We report calculated densities for 11 crystals of three elements. Calculations used MACE-MPA-0 in MACE 0.3.16. Mean atomic mass is determined by the formula and was not computed.

| crystal | density (g/cm³) | mean atomic mass (u) |
|---|---|---|
| In2Ni2Au (P3m1) | 10.324 | 108.80 |
| In4NiAg (I422) | 8.269 | 104.31 |
| Rb3BrO (Pm-3m) | 3.410 | 70.46 |
| Zr2V3Fe (R-3m) | 6.754 | 65.19 |
| AlGaNi2 (P4/mmm) | 7.284 | 53.52 |
| BiPO4 (Cmmm) | 6.959 | 50.66 |
| Ga4AsN3 (P-43m) | 5.756 | 49.48 |
| Ti2NiS4 (C2/m) | 4.144 | 40.38 |
| Mg3Cu2O5 (R-3m) | 4.787 | 28.00 |
| Ca2RuH6 (Fm-3m) | 3.278 | 20.81 |
| MgBe3O4 (P3m1) | 2.889 | 14.42 |

Crystals with a higher density tend to have a higher mean atomic mass. BiPO4 deviates from this trend: its density (6.959 g/cm³) exceeds that of Rb3BrO (3.410 g/cm³), yet its mean atomic mass (50.66 u) is lower than that of Rb3BrO (70.46 u). Density is the mean atomic mass divided by the volume per atom. For Rb3BrO the volume per atom is 34.312 Å³, against 12.088 Å³ for BiPO4, which makes Rb3BrO less dense despite its heavier atoms. For the subset of 4 crystals that contain nickel, the mean density is 7.505 g/cm³. For the remaining crystals it is 4.833 g/cm³. The density of In2Ni2Au, 10.324 g/cm³, is the maximum of the set. The minimum, 2.889 g/cm³, belongs to MgBe3O4.